Calculated volume per atom and band gap of crystals that contain oxygen

Listed here are 8 crystals that contain oxygen with their volume per atom and band gap. The values come from calculations with r2SCAN-L, run in VASP. Only the formula is needed for the mean atomic mass, which is therefore not a result of the calculations.

```
crystal	volume per atom (Å³)	band gap (eV)	mean atomic mass (u)
GeO2 (P4_12_12)	14.309	3.55	34.9
SrLaZr2O6 (I-42m)	13.997	0.00	50.5
BaMoO3 (cubic perovskite)	13.271	0.00	56.3
CsAlC2O6 (R-3)	13.084	4.85	28.0
ZrO (P-62m)	12.945	0.00	53.6
RbAlC2O6 (R-3)	12.136	4.88	23.2
ScNbO4 (P2/c)	11.694	3.59	33.6
MgO (rock salt)	9.223	5.37	20.2
```

A larger volume per atom goes, on the whole, with a smaller band gap. Compared with BaMoO3, GeO2 has a larger volume per atom, 14.309 Å³ against 13.271 Å³. Even so, its band gap of 3.55 eV is larger than that of BaMoO3, 0.00 eV. Between MgO, at 9.223 Å³, and GeO2, at 14.309 Å³, lie all other volumes per atom of the table. Similar volume per atom does not imply similar band gap: CsAlC2O6 (13.084 Å³, 4.85 eV) and ZrO (12.945 Å³, 0.00 eV) show this.